## Calculated elastic constant C44 and shear modulus of crystals of the Cu3Au type

Calculated values of the elastic constant C44 and shear modulus are presented for 12 crystals of the Cu3Au type. The calculations were carried out with VASP at the PBE level.

| crystal | C44 (GPa) | shear modulus (GPa) |
|---|---|---|
| InCd3 | 1.97 | 4 |
| Al3Ni | 25.87 | 36 |
| Ag3Hg | 32.07 | 22 |
| Cd3Pd | 37.38 | 23 |
| Pd3Ge | 67.89 | 53 |
| ZrZn3 | 70.03 | 46 |
| CdPt3 | 72.23 | 53 |
| Fe3Sn | 89.61 | 59 |
| Ni3Sn | 95.38 | 78 |
| Ni3Ge | 105.29 | 86 |
| Ni3Si | 130.76 | 105 |
| TiPt3 | 138.31 | 110 |

A higher shear modulus is, for the most part, accompanied by a higher elastic constant C44. Comparing Al3Ni with Ag3Hg illustrates a departure from the trend. With a shear modulus of 36 GPa against 22 GPa, Al3Ni might be expected to follow the pattern, yet its elastic constant C44 of 25.87 GPa is lower than the 32.07 GPa found for Ag3Hg.

The series Ni3Si 130.76 GPa, Ni3Ge 105.29 GPa, Ni3Sn 95.38 GPa differs only in one element, taken from successive rows of the same group, and shows a steady decrease in the elastic constant C44. Across the table, the elastic constant C44 spans from 1.97 GPa in InCd3 up to 138.31 GPa in TiPt3.